Calculations with MACE-MPA-0 in MACE 0.3.16 yield the volume per atom, elastic constant C44 and minimum optical phonon frequency of 9 crystals of space group P-3m1, which the table collects.

```json
[
  {"crystal": "BaCu2GeO4", "volume per atom (Å³)": 16.8, "C44 (GPa)": 7, "min. optical phonon at Γ (cm⁻¹)": -197},
  {"crystal": "Ti2NbAl3", "volume per atom (Å³)": 16.5, "C44 (GPa)": 27, "min. optical phonon at Γ (cm⁻¹)": 80},
  {"crystal": "SrCaO2", "volume per atom (Å³)": 15.9, "C44 (GPa)": 29, "min. optical phonon at Γ (cm⁻¹)": 71},
  {"crystal": "VMnAs2", "volume per atom (Å³)": 15.8, "C44 (GPa)": 119, "min. optical phonon at Γ (cm⁻¹)": 176},
  {"crystal": "Ti4In2CN", "volume per atom (Å³)": 14.9, "C44 (GPa)": 71, "min. optical phonon at Γ (cm⁻¹)": 63},
  {"crystal": "Zr8Al2C3N3", "volume per atom (Å³)": 14.8, "C44 (GPa)": 110, "min. optical phonon at Γ (cm⁻¹)": 44},
  {"crystal": "CrFeP2", "volume per atom (Å³)": 11.9, "C44 (GPa)": 192, "min. optical phonon at Γ (cm⁻¹)": 185},
  {"crystal": "Nb2SiN3", "volume per atom (Å³)": 10.1, "C44 (GPa)": 135, "min. optical phonon at Γ (cm⁻¹)": 101},
  {"crystal": "NbVN2", "volume per atom (Å³)": 9.9, "C44 (GPa)": 126, "min. optical phonon at Γ (cm⁻¹)": 118}
]
```

The highest minimum optical phonon frequency in the table belongs to CrFeP2, the lowest minimum optical phonon frequency to BaCu2GeO4. In most cases, where the minimum optical phonon frequency is higher, the elastic constant C44 is higher too. Compare Ti2NbAl3 and Zr8Al2C3N3: the first has the higher minimum optical phonon frequency, 80 cm⁻¹ against 44 cm⁻¹, but its elastic constant C44 is lower, 27 GPa against 110 GPa. Frequencies listed with a minus sign are imaginary. A structure with an imaginary mode is not stable in this form.